Calculated volume per atom, density and minimum direct gap of crystals that contain bismuth

We calculated the volume per atom, density and minimum direct gap of 12 crystals that contain bismuth. The method was TPSS, and the program was VASP 6.6.1. The results are in the table. The mean atomic mass came from the formula alone, not from the calculations.

```
crystal             volume per atom (Å³)  density (g/cm³)  mean atomic mass (u)  minimum direct gap (eV)
AlBiO3 (R3m)                        11.2             8.44                  56.8                    2.821
NbSi2BiO8 (I-4m2)                   11.8             5.68                  40.5                    0.980
Si2BiSbO8 (I-4m2)                   12.0             5.96                  42.9                    0.998
ScAlBi2O6 (P4/mmm)                  12.0             8.11                  58.6                    1.073
CuBiF4 (R-3m)                       14.3             6.75                  58.1                    0.819
BiSbO4 (Cmmm)                       14.5             7.52                  65.8                    1.961
Ba2TaBiO6 (Fm-3m)                   16.1             7.85                  76.1                    2.638
Sr2NbBiO6 (Pmm2)                    17.3             5.51                  57.3                    2.188
Al5BiP4 (I-4)                       22.5             3.45                  46.8                    1.509
BiAsO4 (I-4)                        25.2             3.82                  58.0                    3.436
SrMg2Bi2 (P-3m1)                    32.4             5.69                 110.8                    0.625
BaMg2Bi2 (P-3m1)                    34.4             5.83                 120.8                    0.664
```

We looked for a link between mean atomic mass and minimum direct gap. The table showed none that was clear. Compare CuBiF4 with Sr2NbBiO6. Their mean atomic mass values were close, 58.1 u and 57.3 u. Their minimum direct gap values, 0.819 eV and 2.188 eV, were clearly apart. The largest minimum direct gap belonged to BiAsO4. It came to 3.436 eV. The smallest belonged to SrMg2Bi2, at 0.625 eV. Among the crystals that contain oxygen, 8 in all, the minimum direct gap averaged 2.012 eV. The remaining crystals averaged 0.904 eV.